Here are 14 films with (001) faces. For each one the table gives the density of states near the Fermi level and net spin moment per atom. These are calculated values, from PBE runs in VASP 6.6.1. The geometries come from an earlier relaxation with PBEsol.

```
crystal          crystal structure                     film  DOS within 0.2 eV of the Fermi level (states/eV per atom)  net moment per atom (μB)
MnAu2(001)                  I4/mmm                    4.3 Å                                                        0.4                     1.487
MnAlGe(001)                 P4/nmm                   17.5 Å                                                        0.5                     0.684
Mn2AlGaGe2(001)                  –  12 Å, Ga at the surface                                                        0.5                     0.737
Y4CrNi3(001)                     –  11 Å, Cr at the surface                                                        0.9                     0.521
FeCo2Pt(001)                     –   9 Å, Fe at the surface                                                        0.9                     1.690
Fe7Mo2(001)                      –  13 Å, Mo at the surface                                                        1.0                     1.651
Co2Ni2Cu(001)                    –  12 Å, Co at the surface                                                        1.1                     0.915
Co(001)                          –  14 Å, Co at the surface                                                        1.1                     1.641
FeCo3(001)                       –  14 Å, Fe at the surface                                                        1.2                     1.866
Fe(001)                        bcc                   10.1 Å                                                        1.2                     2.434
CoNi2CuPt(001)                   –  12 Å, Pt at the surface                                                        1.3                     0.576
CoRh(001)                        –   8 Å, Co at the surface                                                        1.4                     1.255
CoRh2Ru(001)                     –   8 Å, Ru at the surface                                                        1.5                     0.417
Ni(001)                        fcc                    3.5 Å                                                        1.6                     0.668
```

There is no clear link between density of states near the Fermi level and net spin moment per atom in this table.